For this entry we calculated the density of states near the Fermi level, mean nearest-neighbour distance and formation energy of 6 crystals that contain tantalum, using vdW-DF3-opt2 as implemented in Quantum ESPRESSO. The mean atomic mass is not a calculated result. It follows directly from the formula.

| crystal | structure | mean atomic mass (u) | DOS within 0.2 eV of the Fermi level (states/eV per atom) | mean nearest-neighbour distance (Å) | formation energy (eV/atom) |
|---|---|---|---|---|---|
| TaB2 | I4_1/amd | 67.52 | 0.305 | 1.992 | -0.65 |
| Ti3TaGe2 | I4mm | 78.30 | 0.748 | 2.621 | -0.54 |
| ZrTa2MoSi2 | Fmm2 | 100.87 | 0.649 | 2.612 | -0.51 |
| Ta3C2 | P-3m1 | 113.37 | 0.558 | 2.177 | -0.60 |
| ZrHfTa2Si2 | Fmm2 | 114.63 | 0.546 | 2.662 | -0.65 |
| Ta3Mo2 | R-3m | 146.95 | 0.718 | 2.748 | -0.16 |

If you sort by formation energy, you will see the density of states near the Fermi level climb along with it for most of the crystals, though not for every one. For ZrTa2MoSi2 and Ti3TaGe2 the rule breaks down. The formation energy is -0.51 eV/atom for ZrTa2MoSi2 and -0.54 eV/atom for Ti3TaGe2, while the density of states near the Fermi level is 0.649 states/eV per atom for ZrTa2MoSi2 and 0.748 states/eV per atom for Ti3TaGe2, so the density of states near the Fermi level of ZrTa2MoSi2 is lower.